# Films with (001) faces that contain oxygen: band gap, electron affinity and ionisation energy

For 10 films with (001) faces that contain oxygen the table gives band gap, electron affinity and ionisation energy. The numbers were calculated with LAK, run in VASP. Structure relaxation was done first, with PBE, and the values here build on those structures.

| crystal | crystal structure | film | band gap (eV) | electron affinity (eV) | ionisation energy (eV) |
|---|---|---|---|---|---|
| GeO2(001) | P4_12_12 | 7.3 Å | 2.6 | 5.86 | 8.49 |
| ZnWO4(001) | P2/c | 10.0 Å | 3.6 | 4.50 | 8.15 |
| KClO4(001) | – | 7 Å, O at the surface | 6.2 | 1.75 | 7.93 |
| TiO2(001) | C2/m | 6.3 Å | 3.1 | 4.21 | 7.28 |
| ZnSn2O5(001) | Cmcm | 10.4 Å | 1.2 | 5.72 | 6.90 |
| SnO2(001) | I4_1/amd | 15.6 Å | 0.4 | 6.28 | 6.65 |
| CdSnO3(001) | Pnma | 5.6 Å | 1.3 | 5.27 | 6.56 |
| ZrSnO4(001) | I4_1/amd | 3.4 Å | 0.9 | 5.63 | 6.56 |
| Ag2CO3(001) | P2_1/m | 5.0 Å | 1.8 | 4.26 | 6.08 |
| KSeClO3(001) | – | 7 Å, Se at the surface | 1.6 | 4.43 | 6.03 |

Band gap and electron affinity roughly move against each other: where the band gap is larger, the electron affinity is mostly smaller. The trend fails for GeO2(001) and CdSnO3(001). GeO2(001) leads in band gap, 2.6 eV to 1.3 eV, and yet its electron affinity of 5.86 eV is larger than the 5.27 eV of CdSnO3(001). For the 4 crystals that contain tin, the mean electron affinity comes to 5.72 eV. The others average 4.17 eV. The electron affinity spans from KClO4(001), at 1.75 eV, to SnO2(001), at 6.28 eV.